**Table of band gap and ionisation energy for films with (110) faces**

Listed below are 11 films with (110) faces with their band gap and ionisation energy. All values were computed with PBEsol using Quantum ESPRESSO 7.5.

```
crystal           crystal structure                     film  band gap (eV)  ionisation energy (eV)
SiO2(110)                         –    9 Å, O at the surface          3.576                     7.7
GeO2(110)                    C222_1                    4.4 Å          3.459                     8.3
Mg3ClF5(110)                      –  10 Å, Cl at the surface          2.756                     6.5
TiO2(110)                         –    8 Å, O at the surface          2.584                     7.0
Si(110)                     diamond          3.8 Å, H-capped          2.053                     5.1
GaN(110)                zinc blende                    9.6 Å          1.593                     5.8
BaTe(110)                         –  10 Å, Ba at the surface          1.476                     4.1
CdTe(110)                         –  14 Å, Te at the surface          1.216                     5.2
Ga2Cu2Te3Se(110)                  –   8 Å, Se at the surface          0.913                     4.9
Pb2TeSe(110)                 Pmc2_1                   12.7 Å          0.601                     4.5
InP(110)                zinc blende                    6.2 Å          0.526                     5.2
```

The band gap is largest for SiO2(110) and smallest for InP(110), at 3.576 eV and 0.526 eV respectively. Crystals with a larger band gap tend to have a higher ionisation energy. Counter to this, BaTe(110) combines a larger band gap than InP(110) (1.476 eV against 0.526 eV) with a lower ionisation energy (4.1 eV against 5.2 eV). Within the table, the 3 crystals that contain oxygen show a mean band gap of 3.206 eV, compared with 1.392 eV for those that do not.